For 8 films that contain gallium, PBE calculations in SIESTA 5.4.2 yield the band gap and ionisation energy shown in the table. Before these runs, PBEsol relaxes each crystal structure.

| crystal | crystal structure | film | band gap (eV) | ionisation energy (eV) |
|---|---|---|---|---|
| Ga3As2P(11-20) | P3m1 | 3.9 Å | 1.7 | 5.19 |
| Ga2PN(100) | Pmn2_1 | 3.5 Å | 2.8 | 5.44 |
| ScAl2Ga3N6(10-10) | P31m | 9.7 Å | 2.4 | 5.87 |
| GaAlAs2(11-20) | R3m | 12.0 Å | 1.0 | 5.05 |
| GaSb(11-20) | wurtzite | 6.5 Å | 0.5 | 4.79 |
| SrLaGaO4(100) | I4mm | 3.8 Å | 3.0 | 4.37 |
| GaIn2Sb3(11-20) | P3m1 | 9.0 Å | 0.8 | 4.45 |
| ScGaHgO4(11-20) | R3m | 6.7 Å | 1.7 | 5.94 |

At 5.94 eV, the ionisation energy of ScGaHgO4(11-20) is the highest in the set. SrLaGaO4(100) has the lowest, 4.37 eV. We see no clear trend linking the band gap to the ionisation energy in these data.